The formation energy, effective hole mass, minimum direct gap and mean nearest-neighbour distance of 11 crystals that contain selenium are given in the table. All of them were obtained from calculations with r2SCAN+rVV10 in VASP.

```json
[
  {"crystal": "PtSnSe2S2", "structure": "C2/m", "formation energy (eV/atom)": -0.4749, "hole mass (mₑ)": 0.4, "minimum direct gap (eV)": 1.17, "mean nearest-neighbour distance (Å)": 2.479},
  {"crystal": "Ge8Te3Se4S", "structure": "Pm", "formation energy (eV/atom)": -0.1317, "hole mass (mₑ)": 0.4, "minimum direct gap (eV)": 0.83, "mean nearest-neighbour distance (Å)": 2.562},
  {"crystal": "Al2SeS", "structure": "P-6m2", "formation energy (eV/atom)": -0.9289, "hole mass (mₑ)": 0.6, "minimum direct gap (eV)": 2.68, "mean nearest-neighbour distance (Å)": 2.377},
  {"crystal": "ZrHfSeS3", "structure": "P3m1", "formation energy (eV/atom)": -1.7977, "hole mass (mₑ)": 0.3, "minimum direct gap (eV)": 1.57, "mean nearest-neighbour distance (Å)": 2.573},
  {"crystal": "SnSe2", "structure": "CdI2 type", "formation energy (eV/atom)": -0.4390, "hole mass (mₑ)": 0.9, "minimum direct gap (eV)": 1.46, "mean nearest-neighbour distance (Å)": 2.713},
  {"crystal": "Ge2SeS", "structure": "Amm2", "formation energy (eV/atom)": -0.2001, "hole mass (mₑ)": 0.1, "minimum direct gap (eV)": 0.97, "mean nearest-neighbour distance (Å)": 2.421},
  {"crystal": "PtSn2Se3S3", "structure": "Cm", "formation energy (eV/atom)": -0.4988, "hole mass (mₑ)": 0.7, "minimum direct gap (eV)": 1.43, "mean nearest-neighbour distance (Å)": 2.521},
  {"crystal": "Al2TeSe", "structure": "R3m", "formation energy (eV/atom)": -0.5936, "hole mass (mₑ)": 0.4, "minimum direct gap (eV)": 1.77, "mean nearest-neighbour distance (Å)": 2.550},
  {"crystal": "Sn8Te3Se4S", "structure": "Pm", "formation energy (eV/atom)": -0.3922, "hole mass (mₑ)": 0.4, "minimum direct gap (eV)": 0.87, "mean nearest-neighbour distance (Å)": 2.776},
  {"crystal": "ZnPbTeSe", "structure": "P3m1", "formation energy (eV/atom)": -0.4469, "hole mass (mₑ)": 0.5, "minimum direct gap (eV)": 1.58, "mean nearest-neighbour distance (Å)": 2.631},
  {"crystal": "Sn4TeSe2S", "structure": "Pm", "formation energy (eV/atom)": -0.4267, "hole mass (mₑ)": 0.6, "minimum direct gap (eV)": 0.95, "mean nearest-neighbour distance (Å)": 2.733}
]
```

Of the crystals in the table, Ge8Te3Se4S has the highest formation energy (-0.1317 eV/atom) and ZrHfSeS3 the lowest formation energy (-1.7977 eV/atom). On the whole, the minimum direct gap goes down as the formation energy goes up: where the formation energy is higher, the minimum direct gap is mostly smaller. Compare SnSe2 with PtSnSe2S2: the formation energy is -0.4390 eV/atom for SnSe2 and -0.4749 eV/atom for PtSnSe2S2, so SnSe2 has the higher formation energy. Even so, its minimum direct gap of 1.46 eV is larger than the 1.17 eV of PtSnSe2S2. Likewise, Al2TeSe has a higher formation energy than ZrHfSeS3 (-0.5936 eV/atom and -1.7977 eV/atom), but the minimum direct gap of Al2TeSe is larger than that of ZrHfSeS3, with 1.77 eV against 1.57 eV.